Table of calculated gap between filled and empty levels and maximum atomic spin moment for germanium-doped crystals

This section reports calculated gap between filled and empty levels and maximum atomic spin moment for 12 germanium-doped crystals. All values were obtained with r2SCAN as implemented in the unnamed code.

| crystal | crystal structure | defect | gap between filled and empty levels (eV) | max. spin moment of an atom (μB) |
|---|---|---|---|---|
| YAlO3 | R32 | Ge-doped, cell of 40 atoms | 0.744 | 0.187 |
| Mg3BN3 | P6_3/mmc | Ge-doped, cell of 56 atoms | 0.580 | 0.192 |
| Sc2InN3 | Immm | Ge-doped, cell of 30 atoms | 0.077 | 0.224 |
| MgSiN2 | Pna2_1 | Ge-doped, cell of 32 atoms | 0.730 | 0.232 |
| MgAl2O4 | spinel | Ge-doped, cell of 56 atoms | 0.449 | 0.292 |
| MgSnAsP | I2_12_12_1 | Ge-doped, cell of 32 atoms | 0.309 | 0.334 |
| Li2PNO2 | Cmc2_1 | Ge-doped, cell of 36 atoms | 0.459 | 0.469 |
| TaNO | C2/m | Ge-doped, cell of 36 atoms | 0.764 | 0.545 |
| CdS | wurtzite | Ge-doped, cell of 48 atoms | 0.628 | 0.565 |
| AuPO4 | C2/c | Ge-doped, cell of 36 atoms | 0.667 | 0.572 |
| BaTiO3 | R3m | Ge-doped, cell of 35 atoms | 1.101 | 0.657 |
| BaNi2As2O8 | R-3 | Ge-doped, cell of 52 atoms | 0.166 | 1.676 |

Sorting the crystals by gap between filled and empty levels does not bring out any consistent trend in the maximum atomic spin moment. No crystal in the table exceeds the gap between filled and empty levels of Ge-doped BaTiO3, which is 1.101 eV, and none falls below that of Ge-doped Sc2InN3, which is 0.077 eV.